### Results for crystals of three elements: basal-plane thermal expansion coefficient at 300 K, minimum optical phonon frequency and mean nearest-neighbour distance

Here you will find 11 crystals of three elements together with their basal-plane thermal expansion coefficient at 300 K, minimum optical phonon frequency and mean nearest-neighbour distance. Every value comes from a PET-OMAD-S calculation run in UPET.

| crystal | structure | basal-plane thermal expansion coefficient at 300 K (×10⁻⁶/K) | min. optical phonon at Γ (cm⁻¹) | mean nearest-neighbour distance (Å) |
|---|---|---|---|---|
| LiTaO3 | R3c | 19.7 | 141 | 1.9439 |
| HfTaN2 | P-3m1 | 12.1 | 111 | 2.2389 |
| Ga2BAs3 | P3m1 | 6.4 | 54 | 2.2577 |
| Al2BAs3 | P3m1 | 5.9 | 61 | 2.2654 |
| KYO2 | R-3m | 7.0 | 102 | 2.4093 |
| LiYSe2 | R-3m | 27.0 | 128 | 2.8023 |
| Sr2IN | R-3m | 21.4 | 61 | 2.8271 |
| LuTlSe2 | R-3m | 20.1 | 42 | 2.9127 |
| BaAuSb | P6_3/mmc | 8.3 | 44 | 3.0219 |
| LuTlTe2 | R-3m | 16.2 | 44 | 3.1068 |
| CsYTe2 | R-3m | 15.6 | 54 | 3.2401 |

If you sort by basal-plane thermal expansion coefficient at 300 K, LiYSe2 comes out on top with 27.0 ×10⁻⁶/K, while Al2BAs3 sits at the bottom with 5.9 ×10⁻⁶/K. Knowing the basal-plane thermal expansion coefficient at 300 K of a crystal here tells you little about its mean nearest-neighbour distance.